For 10 crystals with the zinc-blende structure, the formation energy, density and mean nearest-neighbour distance were calculated with PBE+D3 using CP2K 2026.2, and the results are given in the table.

```
crystal  formation energy (eV/atom)  density (g/cm³)  mean nearest-neighbour distance (Å)
LaAs                         −1.050             4.54                                2.940
AlSb                         −0.161             4.15                                2.684
SrO                          −2.613             3.93                                2.423
AlAs                         −0.485             3.65                                2.469
AlN                          −1.474             3.25                                1.894
SiC                          −0.266             3.21                                1.888
BP                           −0.506             3.02                                1.954
NaSb                          0.644             2.96                                2.975
CsCl                         −2.031             2.34                                3.383
AlP                          −0.669             2.34                                2.373
```

When the crystals are compared by mean nearest-neighbour distance, no consistent pattern in the formation energy emerges. The mean nearest-neighbour distance grows monotonically as one element is moved down its group: AlN 1.894 Å, AlP 2.373 Å, AlAs 2.469 Å, AlSb 2.684 Å. Values of the mean nearest-neighbour distance range from 1.888 Å for SiC to 3.383 Å for CsCl.